Calculations with PBE in Quantum ESPRESSO gave the Fermi velocity, volume per atom and density shown here. The table contains 11 crystals of space group R-3m.

| crystal | mean Fermi velocity (×10⁵ m/s) | volume per atom (Å³) | density (g/cm³) |
|---|---|---|---|
| CoPt | 3.855 | 13.612 | 15.493 |
| CoNi2Pt | 3.113 | 12.388 | 12.446 |
| FeNi3 | 2.678 | 11.107 | 8.668 |
| CrNi3 | 2.427 | 11.008 | 8.601 |
| Cd2SeO | 3.130 | 18.325 | 7.245 |
| TiCo | 3.608 | 13.553 | 6.543 |
| In2SbP | 7.869 | 25.008 | 6.347 |
| Ga2SbP | 9.104 | 20.706 | 5.858 |
| YZrS2 | 7.153 | 19.363 | 5.237 |
| Al2SbP | 8.577 | 19.885 | 4.315 |
| NaTiO2 | 2.905 | 10.795 | 3.955 |

The volume per atom and the Fermi velocity tend to rise together. Where the volume per atom is larger, the Fermi velocity is mostly higher too. FeNi3 and NaTiO2 go against this tendency. FeNi3 has the larger volume per atom of the two (11.107 Å³ against 10.795 Å³). Yet its Fermi velocity is lower (2.678 ×10⁵ m/s against 2.905 ×10⁵ m/s). The largest value of the Fermi velocity is 9.104 ×10⁵ m/s, for Ga2SbP. The smallest is 2.427 ×10⁵ m/s, for CrNi3.